The table below lists density, minimum direct gap and volume per atom for 10 crystals of space group Amm2, calculated with optB88-vdW in SIESTA. Mean atomic mass is fixed by composition and is listed for reference, not as a result.

| crystal | mean atomic mass (u) | density (g/cm³) | minimum direct gap (eV) | volume per atom (Å³) |
|---|---|---|---|---|
| CrMoO6 | 30.49 | 3.6 | 2.00 | 14.228 |
| K4Li2AsP | 34.52 | 2.0 | 1.04 | 29.250 |
| KNbO3 | 36.00 | 4.5 | 2.66 | 13.195 |
| Mg2Zn2SeS3 | 44.32 | 3.2 | 2.16 | 22.898 |
| LuHfAlO5 | 57.55 | 7.2 | 3.60 | 13.366 |
| BaSn2PbO6 | 67.79 | 7.7 | 0.85 | 14.696 |
| ZrTiPb2S6 | 74.59 | 5.0 | 1.06 | 24.844 |
| SnPbO3 | 74.78 | 8.6 | 1.44 | 14.512 |
| HfTiPb2S6 | 83.31 | 5.7 | 1.08 | 24.420 |
| Tl2ICl | 142.78 | 6.5 | 1.57 | 36.677 |

In most cases, the crystal with the higher density also has the higher mean atomic mass. Compare BaSn2PbO6 with HfTiPb2S6: density 7.7 g/cm³ against 5.7 g/cm³, so BaSn2PbO6 has the higher density. Its mean atomic mass, 67.79 u, is still lower than the 83.31 u of HfTiPb2S6.

Although the atoms of HfTiPb2S6 are heavier than those of BaSn2PbO6, they occupy more space (24.420 Å³ per atom against 14.696 Å³). Since density is mean atomic mass divided by volume per atom, the larger volume gives HfTiPb2S6 the lower density. Another case of this kind concerns LuHfAlO5 and ZrTiPb2S6. Of the two, LuHfAlO5 has the higher density, 7.2 g/cm³ as opposed to 5.0 g/cm³, whereas its mean atomic mass is lower: 57.55 u against 74.59 u for ZrTiPb2S6. ZrTiPb2S6 has the heavier atoms but is still less dense than LuHfAlO5, because its atoms take up more room: 24.844 Å³ per atom against 13.366 Å³. Density is mean atomic mass over volume per atom, and the volume difference outweighs the mass difference. 4 of the crystals contain lead. Their mean density is 6.8 g/cm³, compared with 4.5 g/cm³ for the rest.